### Table of bulk modulus and Grüneisen parameter: crystals that contain selenium

The table below lists the bulk modulus and Grüneisen parameter of 15 crystals that contain selenium, all calculated with PET-OMAD-S in UPET.

| crystal | bulk modulus (GPa) | Grüneisen parameter at 300 K |
|---|---|---|
| Be4SeS3 (P-43m) | 88 | 0.784 |
| BeSe (zinc blende) | 76 | 0.831 |
| La4P3Se (Pm-3m) | 64 | 2.422 |
| SrCu2Se2 (I4/mmm) | 62 | 2.606 |
| BeCd2Se3 (I-4m2) | 58 | 0.623 |
| SnPb2SeS2 (P-3m1) | 53 | 2.657 |
| MgCdSeS (P3m1) | 53 | 0.410 |
| Sr4SeS3 (Pm-3m) | 48 | 1.509 |
| MgSe (zinc blende) | 44 | 0.541 |
| Ba5Se4S (Immm) | 39 | 1.470 |
| KYSe2 (R-3m) | 39 | 1.405 |
| KCu2Se2 (I4/mmm) | 38 | 1.622 |
| K4Li4SeS3 (I4mm) | 28 | 1.308 |
| K8SeS3 (Pm-3m) | 19 | 1.287 |
| KAu3Se2 (P-3m1) | 15 | 0.858 |

For Grüneisen parameter, the extremes are SnPb2SeS2 at 2.657 and MgCdSeS at 0.410, the former being the largest and the latter the smallest in the set. Sorting by Grüneisen parameter does not bring the bulk modulus into any recognisable order here. Taking only the 3 crystals that contain beryllium gives a mean Grüneisen parameter of 0.746. The rest of the table gives 1.508.